**Substitution energy, distance to the site's neighbours and change in volume per atom of sulfur-doped crystals, calculated values**

We report the substitution energy, distance to the site's neighbours and change in volume per atom of 7 sulfur-doped crystals. Each value was calculated with r2SCAN, as implemented in VASP.

```
crystal,crystal structure,defect,substitution energy (eV),mean distance to neighbours (Å),change in volume (%)
GaIn3As4,Amm2,"S-doped, cell of 32 atoms",0.06,2.66,0.555
ZrOsP,P-62m,"S-doped, cell of 27 atoms",1.22,2.58,0.274
CdO,rock salt,"S-doped, cell of 32 atoms",1.95,2.53,3.206
InSb,zinc blende,"S-doped, cell of 32 atoms",-0.26,2.72,-0.592
Hf3NbC4,R-3m,"S-doped, cell of 32 atoms",-0.23,2.46,2.331
MgSnN2,R3m,"S-doped, cell of 28 atoms",-0.78,2.42,4.236
SiGe,P3m1,"S-doped, cell of 24 atoms",1.16,2.52,0.166
```

Across these crystals, the substitution energy does not follow the distance to the site's neighbours in any clear way. S-doped CdO has the highest substitution energy in the table, and S-doped MgSnN2 has the lowest substitution energy. Each defect is neutral, and its energy refers to exchange of atoms with the pure elements.